# The minimum direct gaps of crystals that contain silicon

This table collects calculated minimum direct gaps for 14 crystals that contain silicon. The calculations were carried out in Quantum ESPRESSO with PBE. The crystal structures had already been relaxed with PBEsol before these calculations were done. The mean atomic mass was not calculated but simply worked out from each formula.

| crystal | structure | mean atomic mass (u) | minimum direct gap (eV) |
|---|---|---|---|
| Si3Ge5 | P3m1 | 55.93 | 0.4 |
| OsSi | P2_13 | 109.16 | 0.6 |
| SiGe | Pm | 50.36 | 0.6 |
| Si7Ge | Amm2 | 33.65 | 0.6 |
| Si2Ge | C2/m | 42.93 | 1.1 |
| La2ZnSiO6 | P4/mmm | 46.73 | 1.7 |
| SnSiO4 | I4_1/amd | 35.13 | 2.3 |
| Ge2SiN4 | Imma | 32.77 | 2.4 |
| Hf2SiSnO8 | Pm | 52.65 | 2.9 |
| SiGeO4 | P2_1/c | 27.45 | 3.1 |
| SiGeO4 | P2_1 | 27.45 | 4.2 |
| TiSi3O8 | C2 | 21.68 | 4.6 |
| MgSiO3 | R32 | 20.08 | 5.4 |
| K2SiF6 | Fm-3m | 24.47 | 7.6 |

Crystals whose minimum direct gap is larger mostly turn out to have a lower mean atomic mass. Hf2SiSnO8 goes against this. Its minimum direct gap is larger than that of Si7Ge (2.9 eV against 0.6 eV), yet its mean atomic mass is higher (52.65 u against 33.65 u).